## Calculated elastic constant C12, Poisson's ratio and shear modulus, crystals of space group P-6m2

The table lists elastic constant C12, Poisson's ratio and shear modulus for 19 crystals of space group P-6m2. We compute all values with PET-OMat-S in UPET.

| crystal | C12 (GPa) | Poisson's ratio | shear modulus (GPa) |
|---|---|---|---|
| MgMn6Al3As3 | 86 | 0.23 | 70.8 |
| MnFe2Co | 99 | 0.23 | 127.2 |
| ZrTa4N5 | 164 | 0.24 | 198.2 |
| Hf2Nb3N5 | 152 | 0.24 | 180.4 |
| NbCrN2 | 148 | 0.24 | 165.2 |
| Ta4Cr3WN8 | 170 | 0.25 | 164.2 |
| SrCdGe | 30 | 0.26 | 22.0 |
| Co2NiIr | 143 | 0.28 | 104.4 |
| Co6NiAg | 132 | 0.31 | 73.3 |
| La2AlGaNi8 | 95 | 0.31 | 53.1 |
| Ti4PdSi | 131 | 0.35 | 43.1 |
| TaSbS2 | 80 | 0.36 | 26.5 |
| Fe2TeSe | 76 | 0.38 | 16.5 |
| TaSiC2 | 253 | 0.40 | 42.4 |
| Al3Rh | 84 | 0.42 | 17.5 |
| Cu2AgSn | 81 | 0.42 | 13.7 |
| Al2NiAgSn2 | 86 | 0.43 | 9.4 |
| MgZrHg6 | 60 | 0.43 | 8.6 |
| In2AgAuPd2 | 132 | 0.44 | 13.1 |

Among these crystals, ZrTa4N5 shows the highest shear modulus (198.2 GPa), while MgZrHg6 shows the lowest (8.6 GPa). We see a general tendency for a higher shear modulus to go with a lower Poisson's ratio. Not every pair follows the pattern. For Ta4Cr3WN8 and MgMn6Al3As3, the shear moduli are 164.2 GPa and 70.8 GPa, so Ta4Cr3WN8 has the higher shear modulus, yet the Poisson's ratios are 0.25 and 0.23, and the Poisson's ratio of Ta4Cr3WN8 is the higher one. The comparison of Ti4PdSi with SrCdGe yields a further exception. Here Ti4PdSi shows the higher shear modulus, 43.1 GPa against 22.0 GPa for SrCdGe, and still its Poisson's ratio is higher, namely 0.35 rather than 0.26. For the 4 entries that contain nitrogen, the mean shear modulus comes to 177.0 GPa. The other entries give 42.8 GPa. These results do not settle whether all the crystals can be made. A few of them exist only on paper.